Below you'll find mean nearest-neighbour distance and density for 13 crystals of space group R-3m that contain fluorine. These are calculated values (PET-OMat-S, run in UPET). The values for mean atomic mass follow from the formula alone and weren't calculated.

\begin{tabular}{lrrr}
\hline
crystal & mean atomic mass (u) & mean nearest-neighbour distance (Å) & density (g/cm³) \\
\hline
CaHgI2F2 & 88.7 & 2.351 & 4.0 \\
BaHgF4 & 69.0 & 2.493 & 6.4 \\
CaZnI2F2 & 66.2 & 2.259 & 3.1 \\
YSeF & 62.3 & 2.355 & 4.6 \\
CuBiF4 & 58.1 & 2.354 & 6.5 \\
Cs4CrPtF12 & 55.9 & 2.215 & 4.3 \\
YSF & 46.7 & 2.344 & 3.9 \\
Cs2ZrCu3F12 & 43.1 & 2.104 & 4.0 \\
CaCdF4 & 38.1 & 2.381 & 4.5 \\
K4MnPtF12 & 35.2 & 2.140 & 3.5 \\
SrCoF6 & 32.6 & 1.916 & 4.2 \\
TiOF & 27.6 & 2.115 & 4.4 \\
LiHF2 & 11.5 & 1.372 & 2.2 \\
\hline
\end{tabular}

BaHgF4 has the largest mean nearest-neighbour distance in the table (2.493 Å), and LiHF2 has the smallest mean nearest-neighbour distance (1.372 Å). There is a general tendency for the mean atomic mass to be higher where the mean nearest-neighbour distance is larger, with some exceptions.

CaCdF4 and CaZnI2F2 go against it. The mean nearest-neighbour distance of CaCdF4 is larger than that of CaZnI2F2 (2.381 Å and 2.259 Å), but the mean atomic mass of CaCdF4 is lower: 38.1 u compared with 66.2 u. A similar mean nearest-neighbour distance doesn't mean a similar mean atomic mass here. CaHgI2F2 and YSF have 2.351 Å and 2.344 Å, but 88.7 u and 46.7 u.